Calculations with PBE in the unnamed code supply the estimated Vickers hardness, elastic constant C33 and band gap of the 6 crystals that contain gallium gathered in the following table.

| crystal | estimated Vickers hardness (GPa) | C33 (GPa) | band gap (eV) |
|---|---|---|---|
| AlGa5As6 (R3) | 6.02 | 139 | 0.390 |
| AlGa3P4 (P-4m2) | 7.57 | 125 | 1.619 |
| GaAlSb2 (R3m) | 4.38 | 96 | 0.166 |
| Ga4SbAs2P (P-42m) | 5.74 | 94 | 0.000 |
| GaIn2SbAs2 (P3m1) | 3.76 | 93 | 0.000 |
| Ga3SbAs2 (I-4m2) | 5.29 | 87 | 0.000 |

- For the 3 crystals that contain aluminium, the band gap averages 0.725 eV, whereas the other crystals average 0.000 eV.
- As a rule, the elastic constant C33 tends to be higher where the band gap is larger.
- One exception is AlGa3P4: its band gap is larger than that of AlGa5As6 (1.619 eV against 0.390 eV), yet its elastic constant C33, 125 GPa, is lower than that of AlGa5As6, 139 GPa.